Calculated effective hole masses of crystals that contain tungsten

This table gives effective hole masses for 7 crystals that contain tungsten. Calculations done in GPAW 26.7.0 at the GLLB-SC level. Structures were relaxed beforehand with a different method, r2SCAN+D3(BJ). Mean atomic mass was taken from the chemical formula. No calculation involved.

<table>
<tr><th>crystal</th><th>hole mass (mₑ)</th><th>mean atomic mass (u)</th></tr>
<tr><td>WMo3Se2S6 (Pm)</td><td>0.80</td><td>68.50</td></tr>
<tr><td>WMoSeS3 (Cm)</td><td>0.81</td><td>75.82</td></tr>
<tr><td>WMoSe2S2 (Pm)</td><td>0.89</td><td>83.64</td></tr>
<tr><td>W2TeS3 (C2/m)</td><td>0.86</td><td>98.58</td></tr>
<tr><td>W2Se3S (C2/m)</td><td>0.87</td><td>106.11</td></tr>
<tr><td>W2Te2SeS (P3m1)</td><td>0.87</td><td>122.32</td></tr>
<tr><td>WTeSe (P-3m1)</td><td>1.13</td><td>130.14</td></tr>
</table>

Effective hole mass runs from 0.80 mₑ for WMo3Se2S6 up to 1.13 mₑ for WTeSe. Mean atomic mass and effective hole mass tend to rise together here. There are exceptions.

Not all pairs follow. For W2Se3S, mean atomic mass is 106.11 u and effective hole mass is 0.87 mₑ. For WMoSe2S2, mean atomic mass is 83.64 u and effective hole mass is 0.89 mₑ. So the higher mean atomic mass comes with the smaller effective hole mass here. Average effective hole mass: 0.95 mₑ over the 3 crystals that contain tellurium, 0.84 mₑ over all others.